### Overview of the calculated volume per atom and density of states near the Fermi level of crystals that contain niobium

For 14 crystals that contain niobium, the volume per atom and density of states near the Fermi level were calculated with LDA. The calculations were performed with GPAW 26.7.0, and the results are collected in the table.

```
crystal    structure  volume per atom (Å³)  DOS within 0.2 eV of the Fermi level (states/eV per atom)
TiNbB4        P6/mmm                   8.5                                                        0.2
NbW2C2N         P3m1                  10.2                                                        0.2
ZrNbO4         P-4m2                  10.3                                                        0.6
TaNbN2          Pmm2                  10.4                                                        0.1
HfNb3CN3       Pm-3m                  10.6                                                        0.4
NbSiC2        P6_3mc                  11.9                                                        0.4
KNb2BiO6       I-42m                  12.4                                                        0.3
Nb3C2          P-3m1                  12.5                                                        0.5
NbVGa6          C2/m                  14.5                                                        0.2
TiNbMo2         P2/m                  15.5                                                        1.1
TaNbSi          Fmmm                  15.6                                                        0.6
Nb4Al3        P6/mmm                  16.1                                                        0.9
NbW3      Cu3Au type                  16.1                                                        1.4
NbTeF2        P4/mmm                  21.1                                                        0.5
```

The volumes per atom and densities of states near the Fermi level in the table are broadly correlated: crystals with a larger volume per atom mostly show a higher density of states near the Fermi level. Counter to this tendency, the density of states near the Fermi level of NbVGa6 (0.2 states/eV per atom) is lower than that of ZrNbO4 (0.6 states/eV per atom), even though the volume per atom of NbVGa6 is larger (14.5 Å³ vs 10.3 Å³). A further exception is found for NbTeF2 and TiNbMo2: NbTeF2 has the larger volume per atom of the two (21.1 Å³ against 15.5 Å³), yet its density of states near the Fermi level (0.5 states/eV per atom) is lower than that of TiNbMo2 (1.1 states/eV per atom). The density of states near the Fermi level ranges from 0.1 states/eV per atom for TaNbN2 to 1.4 states/eV per atom for NbW3.